## Shear modulus, bulk modulus, volume per atom and maximum zone-centre phonon frequency without LO shift for crystals that contain nickel

This page collects calculated shear modulus, bulk modulus, volume per atom and maximum zone-centre phonon frequency without LO shift for 15 crystals that contain nickel. The calculations used SevenNet-0 as implemented in SevenNet 0.13.0.

| crystal | shear modulus (GPa) | bulk modulus (GPa) | volume per atom (Å³) | max. phonon at Γ, no LO shift (cm⁻¹) |
|---|---|---|---|---|
| NiCu2Ag (P2) | 32.25 | 130 | 13.16 | 247.59 |
| CoNi3Pt8 (Pm-3m) | 21.56 | 211 | 15.87 | 247.98 |
| FeNi2Pt (R-3m) | 66.11 | 236 | 12.45 | 311.23 |
| NiPdPt2Si4 (Pm) | 35.04 | 151 | 14.51 | 350.51 |
| CoNi2Ge6 (P-3m1) | 18.05 | 107 | 15.59 | 235.65 |
| CoNiMo2 (Pmmm) | 35.77 | 264 | 13.15 | 218.76 |
| BaZrNi2Sb2 (R3m) | 21.92 | 58 | 24.82 | 236.19 |
| Al3NiRhIr (P3m1) | 24.33 | 190 | 13.29 | 267.44 |
| NiPt3Si4 (Pm) | 34.65 | 163 | 14.60 | 358.56 |
| NiSnSb2 (R3m) | 6.19 | 50 | 28.76 | 225.83 |
| ZnNiTe2 (R3m) | 8.60 | 42 | 26.22 | 176.17 |
| Al3NiPt (P3m1) | 37.99 | 137 | 15.13 | 313.82 |
| MnFeCo3Ni3 (P-4m2) | 47.86 | 126 | 10.95 | 275.74 |
| InNi3Sn3 (Cm) | 21.05 | 99 | 18.28 | 208.77 |
| FeCoNi2 (F-43m) | 40.18 | 135 | 10.98 | 259.63 |

- At the two ends of the volume per atom range are NiSnSb2, with 28.76 Å³, and MnFeCo3Ni3, with 10.95 Å³.
- Crystals with a higher shear modulus mostly have a smaller volume per atom.
- Compare Al3NiPt and NiCu2Ag: the shear modulus of Al3NiPt is higher (37.99 GPa against 32.25 GPa), while its volume per atom of 15.13 Å³ is larger than the 13.16 Å³ of NiCu2Ag.
- Crystals that contain iron (3 of them) average 11.46 Å³ in volume per atom, compared with 17.78 Å³ for the remaining entries.
- Similar shear moduli do not imply similar volumes per atom: CoNi3Pt8 and BaZrNi2Sb2 have shear moduli of 21.56 GPa and 21.92 GPa but volumes per atom of 15.87 Å³ and 24.82 Å³.